**Density of states near the Fermi level and maximum shift of a host atom of point defects in crystals that contain zinc**

Listed are 11 point defects in crystals that contain zinc with their density of states near the Fermi level and maximum shift of a host atom, as calculated with PBEsol in the unnamed code.

```
crystal,crystal structure,defect,DOS within 0.4 eV of the Fermi level (states/eV per atom),max. shift of a host atom (Å)
Mg6ZnCrO8,P4/mmm,"Li interstitial, cell of 33 atoms",0.09,0.5
ZnGaAgSe3,Cm,"Zn-on-Ga antisite, cell of 36 atoms",0.17,0.1
SrZn2Sb2,P-3m1,"Sr vacancy, cell of 29 atoms",0.22,0.1
Zn2NiCu,Pmmm,"Cu-on-Ni antisite, cell of 32 atoms",0.37,0.0
Zn2Ni2SbAs,P4mm,"Sb-on-As antisite, cell of 24 atoms",0.39,0.1
ZnCoO2,P-4m2,"O interstitial, cell of 33 atoms",0.46,0.2
ZnPdRuPb,P4mm,"Pb-on-Ru antisite, cell of 32 atoms",0.52,0.2
ZnNi2Ge,Heusler,"Ni-on-Zn antisite, cell of 32 atoms",0.53,0.1
LiZnPt6,P4/mmm,"B interstitial, cell of 33 atoms",0.69,0.2
ZnFe2Ni3,Pmmm,"Zn-on-Ni antisite (next to 8 Fe and 4 Ni), cell of 36 atoms",0.75,0.0
Th3LaZn2,Fmm2,"Zn vacancy, cell of 23 atoms",1.20,0.1
```

The density of states near the Fermi level of these crystals shows no clear dependence on their maximum shift of a host atom. The Zn vacancy in Th3LaZn2 has the highest density of states near the Fermi level in the table, at 1.20 states/eV per atom, and the Li interstitial in Mg6ZnCrO8 the lowest, at 0.09 states/eV per atom.